For 9 crystals that contain hafnium, we calculated the elastic constant C11, basal-plane Drude plasma energy and c-axis product of resistivity and mean free path with PBEsol, using GPAW. The results are collected in the table below.

\begin{tabular}{lrrrr}
\hline
crystal & structure & C11 (GPa) & basal-plane Drude plasma energy (eV) & c-axis product of resistivity and mean free path (×10⁻¹⁶ Ω m²) \\
\hline
HfTaC2 & P4/mmm & 577.8 & 6.41 & 9.0 \\
HfNbC2 & P4/mmm & 552.9 & 5.87 & 9.0 \\
HfTiCN & P4/mmm & 557.0 & 5.86 & 9.7 \\
HfTa2C3 & P-3m1 & 602.8 & 6.25 & 10.9 \\
ZrHfSiB & P4/mmm & 234.7 & 5.42 & 11.7 \\
Hf2TiC3 & P-3m1 & 506.1 & 3.54 & 23.0 \\
HfTiC2 & P4/mmm & 497.8 & 3.49 & 24.4 \\
HfTiGe2 & P4/mmm & 177.1 & 2.47 & 33.5 \\
ZrHfSiGe & P4/mmm & 188.7 & 2.60 & 37.5 \\
\hline
\end{tabular}

- The highest elastic constant C11 belongs to HfTa2C3, at 602.8 GPa. The lowest belongs to HfTiGe2, at 177.1 GPa.
- The elastic constant C11 and the basal-plane Drude plasma energy broadly follow each other in this table: where one is higher, the other is mostly higher.
- An example that does not fit is HfTiCN, whose elastic constant C11 (557.0 GPa) is higher than that of HfNbC2 (552.9 GPa), although its basal-plane Drude plasma energy (5.86 eV) is lower than that of HfNbC2 (5.87 eV).
- For the 6 entries that contain carbon, the elastic constant C11 averages 549.1 GPa. The remaining entries average 200.2 GPa.